**Point defects in crystals that contain selenium: maximum shift of a host atom, outward shift of the neighbours and defect formation energy**

I calculated the maximum shift of a host atom, outward shift of the neighbours and defect formation energy for 9 point defects in crystals that contain selenium with PET-MAD-S 1.6, using UPET, and list the results below.

| crystal | crystal structure | defect | max. shift of a host atom (Å) | mean outward shift of neighbours (Å) | defect formation energy (eV) |
|---|---|---|---|---|---|
| TiSn3Se4S4 | C2/m | Se-on-Sn antisite (next to 2 S and 4 Se), cell of 24 atoms | 0.035 | 0.0 | 2.13 |
| Li2Mg3As2Se | P4/mmm | Se vacancy, cell of 31 atoms | 0.292 | -0.1 | 3.97 |
| Cd3TeSeS | P3m1 | Te-on-S antisite, cell of 24 atoms | 0.312 | 0.2 | 0.44 |
| ZnCdTeSe | P3m1 | Zn vacancy, cell of 35 atoms | 0.204 | -0.1 | 2.77 |
| Sb4Te5Se | Cm | Sb vacancy (site 3 of 4), cell of 29 atoms | 0.211 | 0.0 | 1.30 |
| Mg2SeS | C2/m | Se vacancy, −2.4% biaxial strain in the (11-20) plane, cell of 71 atoms | 0.256 | 0.2 | 2.99 |
| Sr5Si2Se | P4/mmm | Se-on-Si antisite, cell of 32 atoms | 0.407 | 0.1 | -4.12 |
| Zn5TeSe3S | Imm2 | Zn vacancy (site 2 of 5), cell of 29 atoms | 0.573 | -0.2 | 2.61 |
| CdSe2 | Pa-3 | Cd vacancy, cell of 23 atoms | 0.062 | 0.0 | 1.04 |

I find the largest value of maximum shift of a host atom for the Zn vacancy in Zn5TeSe3S, 0.573 Å, and the smallest for the Se-on-Sn antisite in TiSn3Se4S4, 0.035 Å. The maximum shift of a host atom and the defect formation energy do not follow each other in any clear way here.

I treat the defects as neutral and give their energies for atoms exchanged with the pure elements.